**Crystals with the zinc-blende structure and their calculated volume per atom and density**

Calculations with PBEsol, carried out in VASP, provide the volume per atom and density of the 13 crystals with the zinc-blende structure listed in the table below. The mean atomic mass listed in the table is not a result of the calculations but follows directly from the chemical formula.

\begin{tabular}{lrrr}
\hline
crystal & volume per atom (Å³) & mean atomic mass (u) & density (g/cm³) \\
\hline
CsCl & 56.15 & 84.2 & 2.49 \\
CaSe & 34.50 & 59.5 & 2.87 \\
TiH & 9.89 & 24.4 & 4.10 \\
SmS & 32.00 & 91.2 & 4.73 \\
BeTe & 22.10 & 68.3 & 5.13 \\
MnSb & 27.98 & 88.3 & 5.24 \\
MoS & 18.37 & 64.0 & 5.79 \\
BiP & 32.86 & 120.0 & 6.06 \\
BiTe & 45.15 & 168.3 & 6.19 \\
WSe & 21.90 & 131.4 & 9.96 \\
HfC & 15.54 & 95.3 & 10.18 \\
HfN & 14.35 & 96.2 & 11.14 \\
IrBi & 27.71 & 200.6 & 12.02 \\
\hline
\end{tabular}

As a general tendency, rather than a rule, the crystals with a higher mean atomic mass are also those with a higher density. The tendency does not hold for SmS and MoS. The mean atomic mass is 91.2 u for SmS and 64.0 u for MoS, but the density of SmS, 4.73 g/cm³, is lower than the 5.79 g/cm³ of MoS. It may appear surprising that SmS is less dense than MoS, given that its atoms are heavier. The explanation is that they take up more room (32.00 Å³ per atom against 18.37 Å³). As density is mean atomic mass over volume per atom, this is sufficient to account for the difference. A further exception is found for BiTe and HfN. Although BiTe has the higher mean atomic mass (168.3 u against 96.2 u), its density of 6.19 g/cm³ is lower than that of HfN, which is 11.14 g/cm³. Despite having heavier atoms, BiTe is less dense than HfN. Density being the ratio of mean atomic mass to volume per atom, the explanation lies in the volumes: each atom of BiTe takes up 45.15 Å³, while each atom of HfN takes up 14.35 Å³. The density ranges from 2.49 g/cm³ for CsCl to 12.02 g/cm³ for IrBi.